The table below lists the distance to the site's neighbours and change in volume per atom of 11 phosphorus-doped crystals, all calculated with PET-OMat-S+D3(BJ) in UPET 0.3.1.

```
crystal      crystal structure                     defect  mean distance to neighbours (Å)  change in volume (%)
MgZnSe2                   P3m1  P-doped, cell of 36 atoms                            2.345                 -0.24
Sb2TeSe2                  R-3m  P-doped, cell of 35 atoms                            2.897                 -2.43
InBi3Se3S3                  Cm  P-doped, cell of 30 atoms                            2.920                 -1.64
AlN                zinc blende  P-doped, cell of 54 atoms                            2.168                  2.80
ZrTiSeS3                  P3m1  P-doped, cell of 24 atoms                            2.458                 -1.15
Al2In2Sb3As                 Pm  P-doped, cell of 32 atoms                            2.516                 -0.71
WMoS4                       Cm  P-doped, cell of 36 atoms                            2.445                 -0.32
HfPtSe2S2                   Pm  P-doped, cell of 24 atoms                            2.567                 -1.35
LaGaS2O                   Pbcm  P-doped, cell of 40 atoms                            2.208                  3.46
InSe                  P6_3/mmc  P-doped, cell of 32 atoms                            2.524                 -0.68
WMoTeS3                   P3m1  P-doped, cell of 24 atoms                            2.460                 -1.21
```

The change in volume per atom ranges from -2.43 % for P-doped Sb2TeSe2 to 3.46 % for P-doped LaGaS2O. In most cases, the crystal with the larger change in volume per atom has the smaller distance to the site's neighbours. Compare P-doped InSe with P-doped ZrTiSeS3. Although P-doped InSe has the larger change in volume per atom of the two (-0.68 % against -1.15 %), its distance to the site's neighbours of 2.524 Å is larger than the 2.458 Å of P-doped ZrTiSeS3. Split the table into the 6 crystals that contain selenium and the rest. The mean change in volume per atom is -1.25 % in the first group and 0.80 % in the second.